# Minimum direct gap, transverse speed of sound and Poisson's ratio for a set of crystals of space group Amm2 that contain arsenic

The table lists the minimum direct gap, transverse speed of sound and Poisson's ratio of 8 crystals of space group Amm2 that contain arsenic, calculated with PBEsol in VASP 6.6.1.

```
crystal      minimum direct gap (eV)  transverse speed of sound (km/s)  Poisson's ratio
B4AsP3                          1.16                             6.486            0.141
AlB3As4                         0.46                             4.142            0.208
Ga4AsP3                         1.25                             3.361            0.242
Al2Ga2AsP3                      1.32                             3.617            0.259
Al4SbAs3                        0.68                             3.054            0.270
Al4Sb3As                        0.43                             2.731            0.272
Al4AsP3                         1.31                             4.033            0.274
Al3InSb2As2                     0.29                             2.587            0.279
```

Highest value of transverse speed of sound: B4AsP3, 6.486 km/s. Lowest value: Al3InSb2As2, 2.587 km/s. Crystals with a higher Poisson's ratio mostly have a lower transverse speed of sound. An exception: Al4AsP3, with a higher Poisson's ratio than Ga4AsP3 (0.274 against 0.242), has a transverse speed of sound of 4.033 km/s, which is higher than the 3.361 km/s of Ga4AsP3. The transverse speed of sound decreases at every step along B4AsP3 6.486 km/s, Al4AsP3 4.033 km/s, Ga4AsP3 3.361 km/s, where only one element changes down a group.